This table gives calculated values, not measured ones: the Young's modulus and mean nearest-neighbour distance of 10 crystals of two elements, obtained with LDA in VASP 6.6.1.

| crystal | structure | Young's modulus (GPa) | mean nearest-neighbour distance (Å) |
|---|---|---|---|
| SiC | P6_3mc | 448.8 | 1.8779 |
| TiC | zinc blende | 92.6 | 2.0143 |
| VO2 | fluorite | 321.9 | 2.0159 |
| Be5Co | F-43m | 339.2 | 2.1209 |
| HgF2 | fluorite | 60.1 | 2.3686 |
| MoSe2 | P6_3/mmc | 97.4 | 2.5066 |
| Al3Co | Cu3Au type | 179.7 | 2.6388 |
| ZnAg | CsCl type | 83.8 | 2.6675 |
| Na3Pb2 | Cmmm | 21.7 | 3.2527 |
| LaSc3 | Cu3Au type | 39.1 | 3.2797 |

In general, the Young's modulus falls as the mean nearest-neighbour distance rises, although not in every case. Be5Co departs from this tendency: its mean nearest-neighbour distance is larger than that of TiC (2.1209 Å against 2.0143 Å), yet its Young's modulus is higher (339.2 GPa against 92.6 GPa).